**Band gap, density and mean nearest-neighbour distance of crystals of space group R-3m that contain sulfur**

We begin with a table of 9 crystals of space group R-3m that contain sulfur and their band gap, density and mean nearest-neighbour distance. The values come from calculations with PBE+D3(BJ), carried out in VASP 6.6.1. The mean atomic mass follows from the formula alone, so it is not among the calculated results.

| crystal | band gap (eV) | mean atomic mass (u) | density (g/cm³) | mean nearest-neighbour distance (Å) |
|---|---|---|---|---|
| Mo2PS2 | 0.00 | 57 | 6.042 | 2.402 |
| MgAl2S4 | 2.05 | 30 | 2.428 | 2.258 |
| NbS2 | 0.00 | 52 | 4.601 | 2.467 |
| VS2 | 0.00 | 38 | 3.871 | 2.332 |
| Bi2SO2 | 1.30 | 96 | 8.256 | 2.432 |
| PbBi6S10 | 0.56 | 105 | 6.820 | 2.796 |
| TaS2 | 0.00 | 82 | 7.229 | 2.466 |
| Mo4S3 | 0.00 | 69 | 7.488 | 2.431 |
| In2Te2S | 0.00 | 103 | 6.284 | 2.870 |

The mean nearest-neighbour distance of In2Te2S, 2.870 Å, is the largest in the table, while that of MgAl2S4, 2.258 Å, is the smallest. If we compare the mean atomic mass with the mean nearest-neighbour distance, we see a general tendency for a higher mean atomic mass to come with a larger mean nearest-neighbour distance. The tendency is not without exceptions. Compare Bi2SO2 with NbS2: the mean atomic mass of Bi2SO2, 96 u, is higher than the 52 u of NbS2, and yet the mean nearest-neighbour distance of Bi2SO2, 2.432 Å, is smaller than that of NbS2, 2.467 Å. In VS2 2.332 Å, NbS2 2.467 Å, TaS2 2.466 Å, where only one element changes down a group, we might expect a steady trend in the mean nearest-neighbour distance, but there is none. Calculations with PBE+D3(BJ) usually give band gaps that are smaller than measured.